Results for crystals that contain zinc: band gap and mean nearest-neighbour distance

Using VASP at the r2SCAN level, we calculated the band gap and mean nearest-neighbour distance of 17 crystals that contain zinc. The values are listed below.

```
crystal              band gap (eV)  mean nearest-neighbour distance (Å)
ZnCdTe2 (I-42d)                1.4                                 2.70
Zn2InPN4 (I-4)                 1.8                                 1.82
MgZn2SnO4 (C2/m)               1.1                                 2.12
ZnPt (CsCl type)               0.0                                 2.64
ZrZn (CsCl type)               0.0                                 2.88
Mg2ZnCdO4 (Pm)                 1.6                                 1.99
Mg3ZnSe2S2 (Cm)                2.9                                 2.43
ZnIn4P4S (R3m)                 1.0                                 2.48
KZnP (P6_3/mmc)                1.4                                 2.71
ZnCuSi2O6 (R3)                 0.0                                 1.81
MgZn3Cd4Te5Se3 (Pm)            1.2                                 2.61
Zn6Te5S (C2)                   1.7                                 2.52
ZnCu2O4 (I4_1/amd)             0.6                                 1.85
MgZn7O8 (Cm)                   1.5                                 1.97
Zn2SeS (P-4m2)                 2.2                                 2.37
Zn5Te3Se2 (Cm)                 1.6                                 2.53
ZnCuS2 (P3m1)                  0.0                                 2.28
```

No clear trend links the mean nearest-neighbour distance to the band gap in these results. Whether all of these crystals can be made is not something this type of calculation can answer, and some exist only on paper.